## Debye temperature, maximum zone-centre phonon frequency without LO shift and lattice parameter a calculated for crystals with the cubic perovskite structure that contain oxygen

This memo collects calculated Debye temperature, maximum zone-centre phonon frequency without LO shift and lattice parameter a for 11 crystals with the cubic perovskite structure that contain oxygen. The calculations were run with SevenNet-0 in SevenNet 0.13.0.

| crystal | elastic Debye temperature (K) | max. phonon at Γ, no LO shift (cm⁻¹) | a (Å) |
|---|---|---|---|
| YAlO3 | 699 | 780.56 | 3.716 |
| TiGeO3 | 633 | 530.80 | 3.879 |
| AlInO3 | 514 | 731.70 | 3.715 |
| BaZrO3 | 508 | 472.07 | 4.255 |
| SrHfO3 | 495 | 553.13 | 4.141 |
| NdCuO3 | 491 | 586.53 | 3.834 |
| BaSnO3 | 464 | 572.81 | 4.187 |
| LuCuO3 | 463 | 783.78 | 3.744 |
| HfSnO3 | 419 | 539.12 | 4.144 |
| SrPbO3 | 378 | 568.56 | 4.290 |
| ScInO3 | 306 | 587.71 | 4.079 |

The highest maximum zone-centre phonon frequency without LO shift in the table belongs to LuCuO3 (783.78 cm⁻¹), and the lowest belongs to BaZrO3 (472.07 cm⁻¹). In most cases, a larger lattice parameter a goes together with a lower maximum zone-centre phonon frequency without LO shift. One exception: BaSnO3 has a larger lattice parameter a than TiGeO3 (4.187 Å against 3.879 Å), while the maximum zone-centre phonon frequency without LO shift of BaSnO3 is higher (572.81 cm⁻¹ against 530.80 cm⁻¹).